A table of computed band gaps for crystals of space group Cm

The table lists 10 crystals of space group Cm with their band gaps. We calculated these values with PBE, using GPAW with local orbitals. Structural relaxation preceded these calculations and used PBEsol. The mean atomic mass is not a computed result. It follows directly from the chemical formula.

| crystal | mean atomic mass (u) | band gap (eV) |
|---|---|---|
| Mg4TeSe3 | 58 | 2.0 |
| TaCu3As2I2 | 97 | 0.0 |
| Ge2Sb2Te3Se2 | 103 | 0.0 |
| Si11Sn | 36 | 0.3 |
| In4Sb3P | 107 | 0.0 |
| Al4Sb3P | 63 | 0.5 |
| ScInN2 | 47 | 1.4 |
| AlGa2InO6 | 38 | 2.2 |
| Ga4Sb3P | 84 | 0.0 |
| B4Sb3P | 55 | 0.4 |

In most cases, the crystals with a higher mean atomic mass have a smaller band gap. Mg4TeSe3 and Si11Sn form an exception. Mg4TeSe3 leads in mean atomic mass, with 58 u against 36 u. Its band gap is larger nonetheless, with 2.0 eV against 0.3 eV.

The results say nothing about whether all of these crystals can be made. Several may exist only on paper.